### Table of mean nearest-neighbour distance and formation energy for crystals that contain nitrogen

We calculate the mean nearest-neighbour distance and formation energy of 11 crystals that contain nitrogen with r2SCAN in VASP 6.6.1, and the table below gives the results. Calculations like these cannot tell whether every listed crystal can be made, and some exist only on paper.

| crystal | structure | mean nearest-neighbour distance (Å) | formation energy (eV/atom) |
|---|---|---|---|
| Zr3Si3N8 | C2 | 1.7984 | −1.385 |
| Sc3Al3Ga2N8 | Cmm2 | 1.9586 | −1.421 |
| TiW2N3 | I4/mmm | 2.1033 | −0.594 |
| HfTi2N | Cmmm | 2.1117 | −1.147 |
| Ti5C2N3 | C2/m | 2.1170 | −1.645 |
| TiNb2N3 | I4/mmm | 2.1291 | −1.435 |
| YScAl2N4 | P2/m | 2.1471 | −1.603 |
| Nb4CN2 | I4/mmm | 2.1498 | −1.008 |
| Zr2TiMoN4 | P2/m | 2.1875 | −1.551 |
| YGaN2 | R-3m | 2.2577 | −0.996 |
| Ba6AsPN2 | Fm-3m | 2.9209 | −0.908 |

Of all entries, TiW2N3 shows the highest formation energy (−0.594 eV/atom) and Ti5C2N3 the lowest formation energy (−1.645 eV/atom). We find no clear link between mean nearest-neighbour distance and formation energy here. TiW2N3 and Ti5C2N3 have nearly the same mean nearest-neighbour distance (2.1033 Å and 2.1170 Å), but clearly different values of formation energy: −0.594 eV/atom and −1.645 eV/atom.